The electron affinity and ionisation energy of sheets that contain tellurium

Calculations with LDA, run in SIESTA 5.4.2, supply the electron affinity and ionisation energy of the 10 sheets that contain tellurium in the table. The crystal structures rest on a relaxation with PBE+D3(BJ), carried out before the present calculations.

| crystal | form | electron affinity (eV) | ionisation energy (eV) |
|---|---|---|---|
| CaAsTe3 | 3 layers | 5.163 | 5.692 |
| Bi3SbTe3Se3 | 2 layers | 4.949 | 5.345 |
| CrGeTe3 | single layer | 4.821 | 5.014 |
| CrSiTe3 | 2 layers | 4.756 | 5.160 |
| InTe | 3 layers | 4.405 | 4.976 |
| As2Te3 | single layer | 4.248 | 4.933 |
| Ga4Te2SeS | single layer | 4.219 | 5.734 |
| MnBi2Te2Se2 | 2 layers | 4.175 | 4.829 |
| WMoTe2Se2 | single layer | 3.825 | 5.168 |
| Ga3Te2Se | single layer | 3.634 | 5.202 |

Ga4Te2SeS has the highest ionisation energy in the table, 5.734 eV, and MnBi2Te2Se2 the lowest, 4.829 eV. The electron affinity varies from crystal to crystal without any evident link to the ionisation energy.